The table below lists the density and minimum direct gap of 17 crystals that contain germanium, which I calculated with GFN1-xTB in tblite.

```
crystal      structure  density (g/cm³)  minimum direct gap (eV)
Si3Ge2C5          P3m1              4.1                      3.5
Si3Ge2C3          Cmm2              3.9                      0.4
SiGe5             P3m1              4.5                      0.3
Si5GeN8             Pm              3.3                      4.1
Si2GeN4          I-42d              4.0                      3.7
SiGe7            P-43m              4.6                      0.2
Si6Ge7Sn            R3              4.0                      1.0
Si3Ge2PbC2          Pm              5.4                      0.2
SiGe            P2_1/m              3.6                      0.4
SiGe7Sn2C10         C2              6.0                      2.4
Si5Ge3            Cmm2              3.3                      0.2
Si3Ge2            C2/m              3.3                      0.5
Si2Ge            I-4m2              3.1                      0.6
Si5Ge6Sn         P-4m2              4.0                      0.3
Si3Ge             P3m1              2.9                      0.7
Si9Ge5             R3m              3.2                      0.7
Ge3C5            P-43m              5.6                      2.5
```

I could not see any clear link between the density and the minimum direct gap in these results. Taking only the 5 crystals that contain carbon, I got a mean density of 5.0 g/cm³. The others gave a mean of 3.6 g/cm³. In terms of density, SiGe7Sn2C10 was at the top with 6.0 g/cm³ and Si3Ge at the bottom with 2.9 g/cm³.